This section collects maximum atomic spin moment and gap between filled and empty levels for 9 point defects in crystals that contain calcium. All values are my own PBE results from SIESTA 5.4.2.

```
crystal,crystal structure,defect,max. spin moment of an atom (μB),gap between filled and empty levels (eV)
Ba2CaMoO6,I4/m,"Ba vacancy, cell of 39 atoms",0.161,0.0
CaCN2,R-3m,"C-on-N antisite, cell of 32 atoms",0.417,0.0
CaLa2SnO6,R-3,"Bi-doped, cell of 40 atoms",0.157,0.0
Ca2WMoO8,I-4,"Y-doped, cell of 24 atoms",0.314,0.0
CaPtB2O6,R-3,"Sb-doped, cell of 40 atoms",0.153,0.0
CaF2,Pnma,"In-doped, cell of 24 atoms",0.497,0.2
CaCdF4,Pmmn,"Ag-doped, cell of 24 atoms",0.544,0.2
Ca2ZrHfS6,R3,"As-doped, cell of 30 atoms",0.579,0.2
CaH2O2,–,"12.5% F, sheet",0.954,4.1
```

Where the gap between filled and empty levels is larger, the maximum atomic spin moment tends to be larger too. At the top end of maximum atomic spin moment is CaH2O2 with 12.5% F with 0.954 μB. At the bottom end is Sb-doped CaPtB2O6 with 0.153 μB.